# Computed values of minimum direct gap, effective hole mass, volume per atom and effective electron mass for crystals of three elements

I used VASP 6.6.1 with r2SCAN to calculate the minimum direct gap, effective hole mass, volume per atom and effective electron mass of 9 crystals of three elements. The table collects the results.

| crystal | structure | minimum direct gap (eV) | hole mass (mₑ) | volume per atom (Å³) | electron mass (mₑ) |
|---|---|---|---|---|---|
| AlIn2N3 | P3m1 | 0.72 | 0.362 | 13.8 | 0.1 |
| ZnPbTe2 | P-4m2 | 1.62 | 0.406 | 37.0 | 0.2 |
| Sc3InN4 | Cmmm | 1.17 | 0.439 | 11.8 | 0.3 |
| Mg4As2S | P-6m2 | 1.15 | 0.540 | 26.0 | 0.2 |
| LuAgSe2 | P2_12_12_1 | 1.60 | 0.583 | 24.0 | 0.7 |
| LuVS4 | I4_1/amd | 0.93 | 1.135 | 23.2 | 0.6 |
| ScTaO4 | I4_1/a | 4.58 | 1.758 | 11.0 | 1.7 |
| ScAsO4 | Cmmm | 1.44 | 1.817 | 10.6 | 0.4 |
| MgCr2O4 | I4_1/amd | 2.44 | 2.218 | 10.4 | 0.9 |

Where the volume per atom is larger, the effective hole mass tends to be smaller. The tendency does not hold for Mg4As2S and AlIn2N3. The volume per atom of Mg4As2S is larger (26.0 Å³ against 13.8 Å³), but its effective hole mass (0.540 mₑ) is larger than that of AlIn2N3 (0.362 mₑ). The volume per atom of ZnPbTe2, 37.0 Å³, is the largest in the table, and that of MgCr2O4, 10.4 Å³, is the smallest.